Calculated density, mean nearest-neighbour distance and lattice parameter c of crystals of space group I4/mmm that contain antimony

This table gives the density, mean nearest-neighbour distance and lattice parameter c of 6 crystals of space group I4/mmm that contain antimony. The figures were calculated, using PBEsol within CP2K. The mean atomic mass in the table is not a calculated result. It follows directly from the chemical formula.

| crystal | density (g/cm³) | mean nearest-neighbour distance (Å) | mean atomic mass (u) | c (Å) |
|---|---|---|---|---|
| BaTiSb2 | 5.82 | 3.0636 | 107 | 24.95 |
| BaCrSb2 | 6.00 | 3.0369 | 108 | 24.57 |
| BaCdSb2 | 6.40 | 3.1772 | 123 | 24.40 |
| BaMnSb2 | 5.98 | 3.0530 | 109 | 24.35 |
| Sr2Ti2Sb2OF2 | 5.36 | 2.4217 | 63 | 21.17 |
| Sr4Sb2O | 4.75 | 2.8499 | 87 | 17.26 |

The mean nearest-neighbour distance and the lattice parameter c tend to rise together: a larger mean nearest-neighbour distance mostly goes with a larger lattice parameter c. One case running against this is BaCdSb2, whose mean nearest-neighbour distance (3.1772 Å) exceeds that of BaTiSb2 (3.0636 Å) while its lattice parameter c (24.40 Å) is smaller than that of BaTiSb2 (24.95 Å). Of the crystals listed, BaTiSb2 has the largest lattice parameter c (24.95 Å) and Sr4Sb2O the smallest (17.26 Å).